Below are the defect formation energy and density of states near the Fermi level of 14 titanium vacancies. The calculations used PBEsol as implemented in GPAW.

<table>
<tr><th>crystal</th><th>crystal structure</th><th>defect</th><th>defect formation energy (eV)</th><th>DOS within 0.4 eV of the Fermi level (states/eV per atom)</th></tr>
<tr><td>Ti8Si7Ge</td><td>C2/m</td><td>Ti vacancy (site 1 of 3), cell of 31 atoms</td><td>1.581</td><td>0.6</td></tr>
<tr><td>HfTiGa4</td><td>I-4m2</td><td>Ti vacancy, cell of 23 atoms</td><td>1.873</td><td>0.4</td></tr>
<tr><td>TiAl2Cu</td><td>P4/mmm</td><td>Ti vacancy, cell of 31 atoms</td><td>1.931</td><td>0.5</td></tr>
<tr><td>TiNbSi4</td><td>Amm2</td><td>Ti vacancy, cell of 29 atoms</td><td>2.095</td><td>0.3</td></tr>
<tr><td>Hf3Ti2Ga3</td><td>P6_3/mcm</td><td>Ti vacancy, cell of 31 atoms</td><td>3.035</td><td>0.9</td></tr>
<tr><td>Ti3NbCo8</td><td>P-4m2</td><td>Ti vacancy (next to 12 Co and 4 Ti), cell of 23 atoms</td><td>3.239</td><td>1.4</td></tr>
<tr><td>HfTi3N4</td><td>P4/mmm</td><td>Ti vacancy (site 1 of 2), cell of 31 atoms</td><td>3.251</td><td>0.4</td></tr>
<tr><td>ZrTiN2</td><td>R-3m</td><td>Ti vacancy, cell of 27 atoms</td><td>3.464</td><td>0.3</td></tr>
<tr><td>Zr3Hf2TiN6</td><td>P3m1</td><td>Ti vacancy, cell of 47 atoms</td><td>3.522</td><td>0.3</td></tr>
<tr><td>Ti2Si3Ge</td><td>C2</td><td>Ti vacancy (next to 2 Ge and 8 Si), cell of 35 atoms</td><td>3.783</td><td>0.4</td></tr>
<tr><td>Zr3HfTi2N6</td><td>P-3m1</td><td>Ti vacancy, cell of 47 atoms</td><td>3.817</td><td>0.3</td></tr>
<tr><td>LiTi2S4</td><td>spinel</td><td>Ti vacancy, cell of 27 atoms</td><td>4.387</td><td>0.1</td></tr>
<tr><td>Ti3CN2</td><td>P-3m1</td><td>Ti vacancy (next to 6 N), cell of 23 atoms</td><td>4.417</td><td>0.2</td></tr>
<tr><td>TiVO4</td><td>Cmmm</td><td>Ti vacancy, cell of 23 atoms</td><td>8.092</td><td>0.0</td></tr>
</table>

The density of states near the Fermi level is highest for the Ti vacancy in Ti3NbCo8, at 1.4 states/eV per atom, and lowest for the Ti vacancy in TiVO4, at 0.0 states/eV per atom. There is a tendency for the density of states near the Fermi level to be lower when the defect formation energy is higher. The Ti vacancy in Ti3NbCo8 and the Ti vacancy in HfTiGa4 go against this tendency. The Ti vacancy in Ti3NbCo8 has the higher defect formation energy (3.239 eV against 1.873 eV), yet its density of states near the Fermi level is higher: 1.4 states/eV per atom against 0.4 states/eV per atom. Similar defect formation energies do not guarantee similar densities of states near the Fermi level: the Ti vacancy in Ti3NbCo8 has 3.239 eV and 1.4 states/eV per atom, the Ti vacancy in HfTi3N4 has 3.251 eV and 0.4 states/eV per atom. Defect energies are given for neutral defects, with atoms exchanged with the pure elements.